### Films with (11-20) faces: electron affinity, ionisation energy and band gap

The table lists electron affinity, ionisation energy and band gap for 11 films with (11-20) faces, all calculated with RPBE in VASP. Relaxation of the structures was done separately, with PBEsol, ahead of these runs.

```
crystal,crystal structure,film,electron affinity (eV),ionisation energy (eV),band gap (eV)
Al2InAsP2(11-20),P3m1,8.0 Å,4.0,5.4,1.350
MgTiAu2Ge2(11-20),R3m,4.3 Å,4.1,4.4,0.226
InN(11-20),wurtzite,5.3 Å,4.6,5.0,0.465
AlGaAsN(11-20),P3m1,7.1 Å,4.3,4.9,0.618
ScAlO3(11-20),R3c,10.1 Å,2.5,6.5,3.988
GaInTe2(11-20),R-3m,4.2 Å,4.5,5.1,0.514
AlCuO2(11-20),P6_3/mmc,7.1 Å,2.8,4.4,1.577
GaBAs2(11-20),R3m,7.4 Å,4.3,4.9,0.646
Ge3Sn(11-20),R3m,"8.3 Å, H-capped",3.6,4.4,0.841
CdSnAs2(11-20),R-3m,4.0 Å,3.7,5.0,1.214
GaBP2(11-20),P3m1,7.0 Å,4.1,5.1,0.953
```

Crystals with a larger band gap tend to have a smaller electron affinity, though not in every case. An exception is Al2InAsP2(11-20) against Ge3Sn(11-20). Its band gap is larger (1.350 eV against 0.841 eV), yet its electron affinity is larger (4.0 eV against 3.6 eV).

One more exception: AlGaAsN(11-20) has a larger band gap than MgTiAu2Ge2(11-20) (0.618 eV against 0.226 eV), and yet its electron affinity of 4.3 eV is larger than MgTiAu2Ge2(11-20)'s 4.1 eV. The 4 crystals that contain aluminium have a mean electron affinity of 3.4 eV, against 4.1 eV for the rest. Of all entries, InN(11-20) comes out with the largest electron affinity (4.6 eV) and ScAlO3(11-20) with the smallest electron affinity (2.5 eV).